### Summary of calculated band gap and lattice parameter b in crystals of space group Aea2

For 8 crystals of space group Aea2, the table gives the band gap and lattice parameter b. These are calculated values, obtained with rev-vdW-DF2 in VASP.

| crystal | band gap (eV) | b (Å) |
|---|---|---|
| TeO2 | 0.0 | 5.59 |
| SeO2 | 1.2 | 5.60 |
| SO2 | 2.5 | 5.79 |
| SeBr | 0.8 | 6.38 |
| SCl | 2.3 | 6.46 |
| SBr | 1.6 | 6.46 |
| SeI | 0.7 | 6.62 |
| TeI | 0.7 | 7.28 |

In this table there is no clear relation between the band gap and the lattice parameter b. The band gap spans from 0.0 eV for TeO2 to 2.5 eV for SO2.